# Computed defect formation energy and gap between filled and empty levels across point defects in crystals that contain oxygen

Calculations with PBE in SIESTA give the defect formation energy and gap between filled and empty levels of 8 point defects in crystals that contain oxygen, collected in the table below.

| crystal | crystal structure | defect | defect formation energy (eV) | gap between filled and empty levels (eV) |
|---|---|---|---|---|
| TaSbO5 | C2/m | Ta-on-Sb antisite, cell of 28 atoms | −7.14 | 1.847 |
| SnO2 | P4_2/mnm | H interstitial, cell of 25 atoms | 0.12 | 0.000 |
| PdO | P4_2/mmc | Pd interstitial, cell of 33 atoms | 3.21 | 0.000 |
| ScAlO3 | R3c | Al vacancy, cell of 39 atoms | 11.62 | 0.094 |
| PbSb2O6 | P-31m | Pb-on-Sb antisite, cell of 27 atoms | 3.13 | 0.000 |
| LiAgO | P-42m | Li-on-Ag antisite, cell of 24 atoms | −2.36 | 0.984 |
| ScGaO3 | Cm | Ga-on-Sc antisite (6-fold site), cell of 30 atoms | 4.64 | 2.488 |
| InAu7O4 | C2/m | Au vacancy (site 4 of 4), cell of 35 atoms | −0.18 | 0.000 |

Whatever connection there may be between gap between filled and empty levels and defect formation energy, it does not show up in these numbers.

In these figures, the defects carry no charge, and atoms are exchanged with the pure elements.